Maximum atomic spin moment and maximum gap near the Fermi level in a set of point defects in crystals that contain lithium

We consider 13 point defects in crystals that contain lithium. Their maximum atomic spin moment and maximum gap near the Fermi level were calculated with VASP at the r2SCAN level and are listed below.

| crystal | crystal structure | defect | max. spin moment of an atom (μB) | max. gap near the Fermi level (eV) |
|---|---|---|---|---|
| Li4Nb3Mn3Te2O16 | Cm | Li vacancy (site 2 of 4), cell of 27 atoms | 4.5 | 0.62 |
| LiVMnO4 | Cmcm | 6.25% N | 4.4 | 0.69 |
| LiGa2AgTe4 | I-4 | Mn-doped, cell of 32 atoms | 4.2 | 1.14 |
| LiCrSi2O6 | C2/c | Si-on-Cr antisite, cell of 40 atoms | 3.6 | 1.26 |
| LiLa2FeO6 | R-3 | Ba-doped, cell of 40 atoms | 2.5 | 1.08 |
| Li2Ti6O13 | C2/m | 3.85% N | 0.5 | 1.83 |
| LiTaO3 | R3c | In-doped, cell of 40 atoms | 0.5 | 3.50 |
| LiAuF6 | R-3 | Ni-doped, cell of 32 atoms | 0.4 | 1.67 |
| LiNbO3 | R-3 | Hg-doped, cell of 40 atoms | 0.4 | 3.09 |
| LiHS | Pmc2_1 | Br-doped, cell of 24 atoms | 0.3 | 2.55 |
| LiCl | rock salt | Mg-doped, cell of 54 atoms | 0.2 | 5.60 |
| LiHO | – | Li vacancy, sheet, cell of 23 atoms | 0.2 | 4.37 |
| LiBr | wurtzite | Br vacancy, cell of 35 atoms | 0.0 | 3.57 |

A tendency can be seen in the table: a larger maximum gap near the Fermi level mostly comes with a smaller maximum atomic spin moment. An exception is In-doped LiTaO3. Its maximum gap near the Fermi level of 3.50 eV exceeds the 1.67 eV of Ni-doped LiAuF6, but its maximum atomic spin moment, 0.5 μB, is larger than that of Ni-doped LiAuF6, 0.4 μB. The Li vacancy in Li4Nb3Mn3Te2O16 shows the largest maximum atomic spin moment in the table (4.5 μB), while the smallest belongs to the Br vacancy in LiBr (0.0 μB).